## Computed Poisson's ratio and volume per atom for a set of crystals that contain palladium

Using PET-OMat-S calculations run in UPET, the Poisson's ratio and volume per atom were determined for 15 crystals that contain palladium. The results are shown below.

```
crystal         structure  Poisson's ratio  volume per atom (Å³)
Li3Fe3PdO8           R-3m           0.2839                  10.2
CoNi2Pd             P-6m2           0.3303                  12.1
Fe4Ni2PdPt         P4/mmm           0.2744                  12.6
MnFe2Ni2Pd3          Amm2           0.3269                  13.4
FeCoPd2            P4/mmm           0.2831                  13.5
FePd2Pt              Pmmm           0.1997                  14.2
MnFe3Pd2Pt2          P4mm           0.3018                  14.2
Zr2Ni4PdIrSi8          Pm           0.3319                  14.3
MnZnPd2              Pmmm           0.3482                  14.8
Hf2CoPd3Si4         P-4m2           0.3324                  15.2
Ga2PdPt            P4/mmm           0.4259                  15.3
Pd2Ir2Si3Ge            Pm           0.3089                  15.3
Pd3Sn          Cu3Au type           0.3291                  16.5
AuPd2Sn            P4/mmm           0.3978                  17.3
InAuPd2              P3m1           0.3993                  17.8
```

Sorting the crystals by Poisson's ratio reveals a general tendency for the volume per atom to be larger where the Poisson's ratio is higher. Comparing CoNi2Pd with FePd2Pt shows a departure from the tendency: CoNi2Pd has the higher Poisson's ratio (0.3303 versus 0.1997) but the smaller volume per atom (12.1 Å³ versus 14.2 Å³). Separating the table into the 6 crystals that contain iron and the rest gives mean values of the Poisson's ratio of 0.2783 and 0.3560 respectively.

These calculations do not settle whether every crystal listed can be made, and some of them have so far existed only on paper.